Using GPAW with HSE06@PBE, we computed the ionisation energy, electron affinity and minimum direct gap of 6 films with (001) faces, and the table reports the results. Relaxation of the crystal structures had been carried out earlier, with r2SCAN.

| crystal | crystal structure | film | ionisation energy (eV) | electron affinity (eV) | minimum direct gap (eV) |
|---|---|---|---|---|---|
| SnS2(001) | Fd-3m | 5.2 Å | 6.6 | 4.403 | 2.235 |
| NaSbO2(001) | C2/c | 6.6 Å | 5.5 | 2.856 | 2.804 |
| YN(001) | rock salt | 7.3 Å | 3.9 | 2.400 | 1.488 |
| MgS(001) | rock salt | 12.9 Å | 6.2 | 2.347 | 4.235 |
| AlN(001) | rock salt | 4.0 Å | 5.8 | 1.626 | 4.184 |
| RbCl(001) | rock salt | 10.0 Å | 7.0 | 1.032 | 5.992 |

Of all entries, RbCl(001) shows the largest minimum direct gap and YN(001) the smallest, at 5.992 eV and 1.488 eV respectively. Crystals with a larger minimum direct gap tend to have a smaller electron affinity, although the trend is not strict. SnS2(001) runs against this trend. Its minimum direct gap is larger than that of YN(001) (2.235 eV against 1.488 eV), yet its electron affinity is larger (4.403 eV against 2.400 eV).